Point defects in crystals that contain sulfur: change in volume per atom and distance to the site's neighbours

Calculations with PBE+D3(BJ) in CP2K provided the change in volume per atom and distance to the site's neighbours for the 14 point defects in crystals that contain sulfur in the following table.

```
crystal        crystal structure                                                                defect  change in volume (%)  mean distance to neighbours (Å)
Cd2SeS                       R3m                                                                25% Sb                  2.19                            2.736
Bi4SeS                     P-3m1                                            Te-doped, cell of 36 atoms                  1.58                            3.120
Zn6SeS5                     P3m1                                            Ga-doped, cell of 36 atoms                  1.23                            2.469
Cd4TeSe2S                   P3m1                                            In-doped, cell of 32 atoms                  1.16                            2.662
Cu10Hg2Sb4S13              I-42m                                            Zn-doped, cell of 29 atoms                  0.99                            2.345
Zn6TeSeS4                   P3m1                                                              4.17% Al                  0.85                            2.356
Cd3Se2S                    P-3m1                                            In-doped, cell of 24 atoms                  0.45                            2.820
In2SeS                     P-6m2                                                              6.25% Cd                 -0.06                            2.622
CuC2S2N2                     P-1                                                                 25% B                 -0.55                            1.296
Hg2TeS                      P3m1                                            Ag-doped, cell of 36 atoms                 -1.14                            2.669
CdHg5S6                       Pm                                                                10% Al                 -1.20                            2.304
NaS                         Cmcm                     25% Ca, +1.5% biaxial strain in the (11-20) plane                 -2.74                            2.902
SnSeS                     P6_3mc  As-doped, +1.6% biaxial strain in the (0001) plane, cell of 24 atoms                 -3.11                            2.712
SnS2                   CdI2 type                    11.1% Al, −2.4% biaxial strain in the (0001) plane                 -3.63                            2.433
```

In this set of crystals, the change in volume per atom does not follow the distance to the site's neighbours in any clear way. At 2.19 %, the change in volume per atom of Cd2SeS with 25% Sb is the largest in the table, while SnS2 with 11.1% Al has the smallest, -3.63 %. The 8 crystals that contain selenium have a mean change in volume per atom of 0.54 %, while the others average -1.38 %.